### Elastic constant C13 and maximum zone-centre phonon frequency without LO shift across a set of crystals that contain lithium

I ran PBEsol calculations in the unnamed code for 14 crystals that contain lithium, and the table gives the resulting elastic constant C13 and maximum zone-centre phonon frequency without LO shift.

```
crystal             C13 (GPa)  max. phonon at Γ, no LO shift (cm⁻¹)
Li2WSiO6 (P4/m)          83.6                                931.78
Li2TaNbO6 (R3)           75.6                                889.08
LiScO2 (P4_12_12)        57.4                                693.25
Li2NbSbO6 (P4/m)         54.7                                836.45
LiTaO2 (P6_3/mmc)        46.4                                678.39
LiMg2GaS4 (I-42m)        45.7                                352.63
LiMg2InS4 (I-42m)        42.2                                369.44
LiNbF3 (P6_3/mmc)        39.4                                555.19
LiAg2 (CdI2 type)        34.4                                357.51
LiGaSe2 (I-42d)          34.1                                341.41
LiPbP (P4_2/mmc)         28.7                                590.56
SrLiP (P-62m)            28.5                                341.11
LiIn2BiSe2 (I-4m2)       26.8                                350.41
Li4MgHg2Ge (R3m)         16.4                                361.89
```

There was a general tendency for a higher elastic constant C13 to go with a higher maximum zone-centre phonon frequency without LO shift. This did not hold for LiMg2GaS4 compared with LiPbP. With a higher elastic constant C13 of 45.7 GPa against 28.7 GPa, LiMg2GaS4 still had a lower maximum zone-centre phonon frequency without LO shift, 352.63 cm⁻¹ against 590.56 cm⁻¹. The comparison of LiGaSe2 with Li4MgHg2Ge was one more case that did not follow the trend. The elastic constant C13 was higher for LiGaSe2, at 34.1 GPa compared with 16.4 GPa for Li4MgHg2Ge, yet the maximum zone-centre phonon frequency without LO shift of LiGaSe2 was lower, at 341.41 cm⁻¹ compared with 361.89 cm⁻¹. Of all the crystals in the table, Li2WSiO6 came out with the highest maximum zone-centre phonon frequency without LO shift, 931.78 cm⁻¹, while SrLiP came out with the lowest maximum zone-centre phonon frequency without LO shift, 341.11 cm⁻¹.